## Minimum direct gaps for a set of crystals that contain tin

Using r2SCAN in GPAW, I worked out the minimum direct gaps for 13 crystals that contain tin, and these calculated values make up the table below. The geometries come from an earlier relaxation with PBEsol. Unlike the other columns, the mean atomic mass comes straight from the formula rather than from the calculations.

| crystal | mean atomic mass (u) | minimum direct gap (eV) |
|---|---|---|
| GeSn2Te2Se (P3m1) | 107 | 0.23 |
| WSn2 (P6_222) | 140 | 0.54 |
| Si3Sn (R3m) | 51 | 0.65 |
| Cs2SnBr6 (Fm-3m) | 96 | 1.72 |
| SnO2 (P4_2/nmc) | 50 | 1.73 |
| KSnF3 (cubic perovskite) | 43 | 1.80 |
| Mg2Sn (antifluorite) | 56 | 2.07 |
| LaTiAlSnO6 (F-43m) | 43 | 2.34 |
| HfZn2SnO6 (R3) | 52 | 3.39 |
| SiGe2SnO8 (C2) | 35 | 3.60 |
| Mg4SiSnO8 (F-43m) | 27 | 3.96 |
| Si2SnO6 (C222) | 30 | 3.98 |
| TiSi2SnO8 (P3) | 29 | 4.19 |

Broadly speaking, the mean atomic mass falls as the minimum direct gap rises, though there are some exceptions. One exception concerns HfZn2SnO6 and KSnF3. The minimum direct gap is larger for HfZn2SnO6 (3.39 eV) than for KSnF3 (1.80 eV), while the mean atomic mass of HfZn2SnO6, at 52 u, is higher than that of KSnF3, at 43 u. Another case that does not fit is Mg2Sn against Si3Sn. Although Mg2Sn has the larger minimum direct gap, at 2.07 eV rather than 0.65 eV, its mean atomic mass of 56 u is higher than the 51 u calculated for Si3Sn. For the 7 crystals that contain oxygen, the average minimum direct gap comes to 3.31 eV, against 1.17 eV for the remaining crystals. TiSi2SnO8 comes out with the largest minimum direct gap in the table, 4.19 eV, whilst GeSn2Te2Se has the smallest minimum direct gap, 0.23 eV.